# The band gap and formation energy of crystals of space group Cm that contain selenium

Collected here are the band gap and formation energy of 8 crystals of space group Cm that contain selenium, as obtained from WC calculations in SIESTA. The mean atomic mass in the table is not a result of the calculations but follows from the formula. With WC, calculated band gaps tend to fall below the measured values.

| crystal | band gap (eV) | mean atomic mass (u) | formation energy (eV/atom) |
|---|---|---|---|
| Hg7Te5SeS | 0.00 | 153.80 | −0.18 |
| Ge3TeSeS | 0.39 | 76.09 | −0.24 |
| Sn2Sb2Se5 | 0.00 | 97.31 | −0.33 |
| GaCd2CuSe4 | 0.00 | 84.25 | −0.45 |
| Zn3CdSe4 | 1.06 | 78.05 | −0.58 |
| Cd5SeS4 | 0.97 | 76.93 | −0.64 |
| Zn5SeS4 | 1.95 | 53.41 | −0.78 |
| MgZn2CdSeS3 | 1.84 | 55.33 | −0.93 |

A tendency can be seen for the formation energy to be lower in crystals whose band gap is larger. For Ge3TeSeS and GaCd2CuSe4 the tendency does not hold. With 0.39 eV, the band gap of Ge3TeSeS is larger than the 0.00 eV of GaCd2CuSe4, yet its formation energy, −0.24 eV/atom, is higher than −0.45 eV/atom. The 3 crystals that contain zinc have a mean formation energy of −0.76 eV/atom, the others one of −0.37 eV/atom.